**Films that contain strontium: mean nearest-neighbour distance, band gap and ionisation energy**

The following values are calculated, not measured: mean nearest-neighbour distance, band gap and ionisation energy for 10 films that contain strontium, obtained with PBE in VASP 6.6.1.

```
crystal          crystal structure                     film  mean nearest-neighbour distance (Å)  band gap (eV)  ionisation energy (eV)
SrTiO3(100)                 I4/mcm                    5.6 Å                                 1.98            3.1                   5.453
Sr2ZrTiO6(100)                I4/m                    8.5 Å                                 2.06            2.9                   5.946
Sr2ZrSnO6(100)                I4/m                    8.7 Å                                 2.13            2.5                   5.880
SrCa2Br2F4(110)                  –  10 Å, Br at the surface                                 2.52            4.3                   7.556
SrIn2As2(11-20)           P6_3/mmc                    8.6 Å                                 2.73            0.2                   3.617
SrIn2SbP(11-20)             P6_3mc                    8.8 Å                                 2.73            0.3                   3.687
SrCd2P2(0001)                P-3m1                   22.0 Å                                 2.74            0.7                   4.194
Sr4Bi2O(100)                I4/mmm                    5.1 Å                                 2.84            0.6                   3.022
SrCd2Sb2(11-20)              P-3m1                    4.8 Å                                 2.96            1.3                   4.468
SrMg2Bi2(11-20)              P-3m1                    4.8 Å                                 3.00            1.3                   4.414
```

Of the crystals listed, SrCa2Br2F4(110) has the largest band gap, at 4.3 eV, while SrIn2As2(11-20) has the smallest, at 0.2 eV. As a rule, though not without exceptions, a higher ionisation energy goes together with a larger band gap in this table. One departure from the trend: Sr2ZrTiO6(100) has a higher ionisation energy than SrTiO3(100) (5.946 eV versus 5.453 eV), while its band gap is smaller (2.9 eV versus 3.1 eV).